Here are 13 crystals of space group C2/m that contain carbon with their density and volume per atom, calculated with LDA using VASP.

\begin{tabular}{lrr}
\hline
crystal & density (g/cm³) & volume per atom (Å³) \\
\hline
W6C5 & 16.43 & 10.69 \\
Ta3WC4 & 15.06 & 10.68 \\
Hf2CN & 13.74 & 11.57 \\
Hf6C5 & 13.03 & 13.10 \\
Ta2MoC3 & 12.93 & 10.57 \\
Ta3Nb2C5 & 12.08 & 10.85 \\
Zr4Hf2C3N3 & 9.29 & 11.92 \\
Mo6C5 & 8.80 & 10.91 \\
Nb6C5 & 7.91 & 11.78 \\
Zr6CN5 & 7.39 & 11.79 \\
Zr2CN & 7.16 & 12.09 \\
Si3C & 2.73 & 14.65 \\
Si5C & 2.60 & 16.22 \\
\hline
\end{tabular}

Broadly speaking, a crystal with a higher density has a smaller volume per atom, but the pattern is not strict. Hf6C5 and Mo6C5 go the other way. The density is 13.03 g/cm³ for Hf6C5 and 8.80 g/cm³ for Mo6C5, so higher for Hf6C5, but the volume per atom of Hf6C5 is larger, 13.10 Å³ against 10.91 Å³. Because density is mean atomic mass over volume per atom, the heavier atoms of Hf6C5 (103 u on average, against 58 u for Mo6C5) outweigh its larger volume per atom. That is why Hf6C5 is the denser one. Si5C has the largest volume per atom in the table, at 16.22 Å³, and Ta2MoC3 the smallest, at 10.57 Å³. On average, the volume per atom is 10.70 Å³ for the 3 crystals that contain tantalum and 12.47 Å³ for the others.

With LDA, volumes tend to come out a little smaller than measured, which makes the densities a little too high.